## A survey of crystals of three elements by calculated formation energy, density and mean nearest-neighbour distance

Calculations with rev-vdW-DF2 in VASP supply the formation energy, density and mean nearest-neighbour distance of the 7 crystals of three elements gathered in the following table. The mean atomic mass in the table is not a result of the calculations but follows from the formula.

```
crystal,structure,mean atomic mass (u),formation energy (eV/atom),density (g/cm³),mean nearest-neighbour distance (Å)
CuBiH4,Cmmm,46,0.511,6.7,1.78
AuBiH4,Cmmm,68,0.478,8.8,1.87
Al3B5P8,Pmm2,24,0.137,2.2,1.94
In2TeO3,Pma2,68,-0.953,5.3,2.10
Mo5Se6S4,P-3m1,72,-0.580,6.2,2.50
ZrSnS4,Cm,56,-1.042,4.1,2.57
PbSnS2,P-1,98,-0.620,6.4,2.67
```

As a rule, the formation energy tends to be lower where the mean nearest-neighbour distance is larger. For Mo5Se6S4, the mean nearest-neighbour distance of 2.50 Å exceeds the 2.10 Å of In2TeO3, yet its formation energy is higher, −0.580 eV/atom against −0.953 eV/atom, contrary to the trend. With 2.67 Å, PbSnS2 has the largest mean nearest-neighbour distance in the table, and CuBiH4 has the smallest, at 1.78 Å.